Crystals of three elements and their calculated band gaps

The following table covers 10 crystals of three elements. Their band gaps are not measured values but results of optB86b-vdW calculations that I carried out with VASP. I took the structures from an earlier relaxation with PBE. The mean atomic mass follows directly from the formula and does not depend on the calculations.

```
crystal            mean atomic mass (u)  band gap (eV)
HfTiO4 (I4_1md)                      48          2.321
Ta6C2N (P312)                       125          0.000
VCoSi2 (P4/mmm)                      42          0.000
MnCoGe (P6_3/mmc)                    62          0.000
GaAlN2 (P4/mmm)                      31          0.889
Zn4Te3Se (R3m)                       90          0.549
Si3Ge3N8 (Imm2)                      30          2.073
Sr2ZnBi2 (Ibam)                     132          0.000
CaTiO3 (P4mm)                        27          2.312
MnCoNi6 (P4/mmm)                     58          0.000
```

The mean band gap is 0.000 eV for the 3 crystals that contain cobalt and 1.163 eV for the others. Crystals with a higher mean atomic mass mostly have a smaller band gap. Compared with VCoSi2, Zn4Te3Se has a higher mean atomic mass, 90 u against 42 u. Its band gap, however, is larger: 0.549 eV for Zn4Te3Se and 0.000 eV for VCoSi2.